### A look at mean nearest-neighbour distance, effective hole mass, band gap and density in crystals of space group I4/mmm that contain oxygen

The table below lists the mean nearest-neighbour distance, effective hole mass, band gap and density of 6 crystals of space group I4/mmm that contain oxygen, all calculated with r2SCAN in GPAW.

```
crystal,mean nearest-neighbour distance (Å),hole mass (mₑ),band gap (eV),density (g/cm³)
Sc2TeO2,2.333,0.39,0.4,5.107
Y2TeO2,2.477,0.44,1.4,5.862
SrLi2Ta2O7,2.034,1.56,2.7,6.701
SrO2,1.860,2.39,3.5,4.734
Sr2ZrO4,2.170,1.54,3.8,5.079
Lu2MgO4,2.001,1.34,3.9,9.062
```

Lu2MgO4 has the largest band gap in the table, at 3.9 eV, and Sc2TeO2 the smallest, at 0.4 eV. There is a clear tendency here for a larger mean nearest-neighbour distance to come with a smaller band gap. Not every crystal fits. Y2TeO2 has a mean nearest-neighbour distance of 2.477 Å and Sc2TeO2 one of 2.333 Å, so the mean nearest-neighbour distance of Y2TeO2 is larger. Yet the band gap of Y2TeO2 is larger: 1.4 eV against 0.4 eV. On average, the band gap is 3.3 eV for the 3 crystals that contain strontium and 1.9 eV for the others.